## The work function and density of states near the Fermi level of films that contain nickel

In the table I have put together the work function and density of states near the Fermi level of 10 films that contain nickel. I calculated every value myself in VASP at the PBE level. For the geometry of each crystal I used structures relaxed earlier with PBEsol.

| crystal | crystal structure | film | work function (eV) | DOS within 0.2 eV of the Fermi level (states/eV per atom) |
|---|---|---|---|---|
| NiSi(110) | Pnma | 8.4 Å | 4.596 | 0.4 |
| Be3Ni(100) | I4/mmm | 6.3 Å | 4.677 | 0.4 |
| NiRuGe4(11-20) | R-3m | 4.1 Å | 4.457 | 0.5 |
| Ni2Cu5(100) | C2/m | 12.3 Å | 4.574 | 0.6 |
| NiPtGe2(010) | Pmc2_1 | 6.0 Å | 4.689 | 0.6 |
| Ni2Ge(11-20) | P6_3/mmc | 7.9 Å | 4.873 | 0.7 |
| FeCoNi(010) | – | 9 Å, Fe at the surface | 4.642 | 1.2 |
| VNi2(001) | Immm | 11.3 Å | 4.884 | 1.2 |
| Ni3Ru(100) | Pmmn | 8.2 Å | 5.115 | 1.7 |
| Ni2Mo(001) | Immm | 3.8 Å | 5.120 | 2.2 |

I found the largest work function for Ni2Mo(001), at 5.120 eV, while the smallest belongs to NiRuGe4(11-20), at 4.457 eV. Crystals with a higher density of states near the Fermi level mostly have a larger work function as well, though this is a tendency and not a strict rule. I noticed at least one case that does not fit. With 0.6 states/eV per atom, the density of states near the Fermi level of Ni2Cu5(100) is higher than the 0.4 states/eV per atom of Be3Ni(100), but the work function of Ni2Cu5(100) is smaller, at 4.574 eV against 4.677 eV.